Values of density and volume per atom for crystals of space group Immm that contain silicon

The density and volume per atom shown here for 15 crystals of space group Immm that contain silicon come from PET-OMAD-S calculations run in UPET 0.3.1. The mean atomic mass column comes straight from the chemical formula, not from the calculations.

```
crystal    density (g/cm³)  volume per atom (Å³)  mean atomic mass (u)
WSi3O8                6.24                 8.781                  33.0
Si3GeO8               4.78                 8.244                  23.7
HfSi3O8               5.98                 9.039                  32.6
NbV3SiC3              5.95                10.818                  38.7
Ba3Al2Si2             4.10                30.211                  74.6
Si3SnO8               5.13                 8.930                  27.6
SiPb3O8               8.60                12.520                  64.8
ZrTiSi2O8             4.62                 9.689                  26.9
VW2Si6                8.27                13.100                  65.2
Si2GeSnO8             5.59                 9.293                  31.3
Ti2SiGe               5.51                14.808                  49.1
Co2NiSi6              5.06                12.586                  38.3
Ta3NbSiC3            11.73                12.386                  87.5
Ta2SiGe              12.06                15.929                 115.7
Si3PbO8               6.19                 9.377                  35.0
```

The largest volume per atom in the table belongs to Ba3Al2Si2, at 30.211 Å³, and the smallest volume per atom belongs to Si3GeO8, at 8.244 Å³. The volume per atom and the mean atomic mass mostly move together, so a larger volume per atom usually means a higher mean atomic mass. ZrTiSi2O8 doesn't follow this tendency: its volume per atom is larger than that of WSi3O8 (9.689 Å³ against 8.781 Å³), yet its mean atomic mass is lower (26.9 u against 33.0 u). Here the volume per atom rises steadily as one element moves down its group: Si3GeO8 8.244 Å³, Si3SnO8 8.930 Å³, Si3PbO8 9.377 Å³.